Calculated birefringence and elastic constant C11 for 6 crystals of three elements. Method: PBE. Code: unnamed code.

```
crystal   structure  birefringence, extraordinary less ordinary index  C11 (GPa)
Na3SbSe4      I-43m                                             0.000      30.52
Na3NbSe4      I-43m                                             0.000      35.72
LaClO        P4/nmm                                            -0.063     129.44
Al2AsP          R3m                                             0.000     140.18
CuScO2     P6_3/mmc                                            -0.156     204.28
AlCuO2     P6_3/mmc                                            -0.321     282.81
```

Largest value of elastic constant C11 is for AlCuO2 (282.81 GPa). Smallest is for Na3SbSe4 (30.52 GPa). Crystals with a higher elastic constant C11 mostly have a lower birefringence. Not without exceptions. One case that does not fit: Al2AsP against LaClO. The elastic constant C11 of Al2AsP is higher (140.18 GPa against 129.44 GPa). Its birefringence is higher (0.000 against -0.063). Mean elastic constant C11 for the 3 crystals that contain oxygen: 205.51 GPa. For the rest: 68.81 GPa.